## Data set: maximum gap near the Fermi level and substitution energy of point defects in crystals that contain carbon

Here we report the maximum gap near the Fermi level and substitution energy for 6 point defects in crystals that contain carbon, all calculated with r2SCAN+D3(BJ)-ATM using the unnamed plane-wave code.

```
crystal  crystal structure                      defect  max. gap near the Fermi level (eV)  substitution energy (eV)
CN                    Pnnm  Ga-doped, cell of 64 atoms                                 2.9                     4.235
CdCN2                 R-3m  Ge-doped, cell of 64 atoms                                 2.0                     3.193
CuBC4N4              P-43m  Cd-doped, cell of 40 atoms                                 3.0                     2.313
SiC                 P6_3mc  Al-doped, cell of 32 atoms                                 2.4                     1.777
LaCO                  C2/m   P-doped, cell of 24 atoms                                 1.6                     1.288
Sc4C3                I-43d  Ge-doped, cell of 28 atoms                                 0.4                     1.262
```

The table's highest substitution energy belongs to Ga-doped CN (4.235 eV), its lowest to Ge-doped Sc4C3 (1.262 eV). The maximum gap near the Fermi level and the substitution energy tend to rise together: a larger maximum gap near the Fermi level usually comes with a higher substitution energy. Cd-doped CuBC4N4 breaks the pattern relative to Ga-doped CN. Its maximum gap near the Fermi level is larger (3.0 eV against 2.9 eV), while its substitution energy is lower (2.313 eV against 4.235 eV).

Defect energies here refer to neutral defects, with atoms exchanged with the pure elements.